Exercise on crystals that contain arsenic: formation energy, bulk modulus and Poisson's ratio

For this exercise we calculated the formation energy, bulk modulus and Poisson's ratio of 15 crystals that contain arsenic with PET-OMat-S+D3(BJ), using UPET, and collected the results in the table.

```
crystal,structure,formation energy (eV/atom),bulk modulus (GPa),Poisson's ratio
AlGa5As2P4,Cm,-0.3853,77.1,0.25
Ga2AsP,Pmn2_1,-0.3424,73.6,0.25
MgZnSi2As4,I-4,-0.1904,68.8,0.28
Al5Ga3Sb2As6,Cm,-0.2771,65.2,0.26
Al3In3SbAs3P2,P31m,-0.2459,63.3,0.29
Cd2GeSnAsP3,P1,-0.0620,63.2,0.29
Al4GaInSb2As4,Cm,-0.2347,61.7,0.28
Al3Ga3Sb3As2P,P31c,-0.2042,61.0,0.28
Ga2InAs3,P3m1,-0.2236,60.2,0.28
InAs,zinc blende,-0.1662,54.0,0.29
Al3In3Bi3AsP2,Cm,-0.0269,49.7,0.29
In4Sb2AsP,P-42m,-0.0728,49.4,0.30
In5Sb2As3,C2,-0.1050,48.5,0.30
Cd2AsP3,C2,-0.0414,44.9,0.29
SbAsSe3,Pnma,-0.1780,28.2,0.32
```

Of the crystals in the table, Al3In3Bi3AsP2 has the highest formation energy, -0.0269 eV/atom, and AlGa5As2P4 has the lowest, -0.3853 eV/atom. Crystals with a higher Poisson's ratio mostly have a higher formation energy as well, although this is a tendency rather than a strict rule. The tendency does not hold for SbAsSe3 and Al3In3Bi3AsP2. The Poisson's ratio of SbAsSe3 is higher, 0.32 against 0.29, but its formation energy, -0.1780 eV/atom, is lower than that of Al3In3Bi3AsP2, -0.0269 eV/atom. Compare also Al3In3SbAs3P2 with MgZnSi2As4. With 0.29 against 0.28, Al3In3SbAs3P2 has the higher Poisson's ratio, while its formation energy is lower: -0.2459 eV/atom for Al3In3SbAs3P2 and -0.1904 eV/atom for MgZnSi2As4. A calculation like this cannot show that a crystal can be made, and some of the crystals listed have so far existed only on paper.